This table gives calculated values of the density of states near the Fermi level and defect formation energy for 7 point defects in crystals that contain titanium, with every calculation done in Quantum ESPRESSO 7.5 at the PBEsol level.

\begin{tabular}{lrrrr}
\hline
crystal & crystal structure & defect & DOS within 0.4 eV of the Fermi level (states/eV per atom) & defect formation energy (eV) \\
\hline
Ti4Nb3Al9 & P4/mmm & Al vacancy (next to 8 Al and 4 Ti), cell of 31 atoms & 0.65 & 1.37 \\
Zr3Ti2Si3 & P6\_3/mcm & Zr vacancy, cell of 31 atoms & 0.64 & 4.13 \\
Ti5Ge3N & P6\_3/mcm & N vacancy, cell of 35 atoms & 0.62 & 3.01 \\
TiSi & Cmmm & Si-on-Ti antisite, +0.8\% biaxial strain in the (010) plane, cell of 32 atoms & 0.61 & -0.09 \\
HfTiCuSb3 & Pmm2 & Hf-on-Ti antisite, cell of 24 atoms & 0.60 & -0.07 \\
ZrTi3N4 & Pm-3m & Ti vacancy, cell of 31 atoms & 0.41 & 3.60 \\
Zr2TiN3 & P2/m & C interstitial, cell of 25 atoms & 0.33 & 3.72 \\
\hline
\end{tabular}

Knowing the density of states near the Fermi level of a crystal in this table does not give a clear indication of its defect formation energy. The crystals the Al vacancy in Ti4Nb3Al9 and the Zr vacancy in Zr3Ti2Si3 show that a similar density of states near the Fermi level does not mean a similar defect formation energy, since their density of states near the Fermi level values are 0.65 states/eV per atom and 0.64 states/eV per atom but their defect formation energy values are 1.37 eV and 4.13 eV. The defects are taken to be neutral, and their energies are given for atoms exchanged with the pure elements.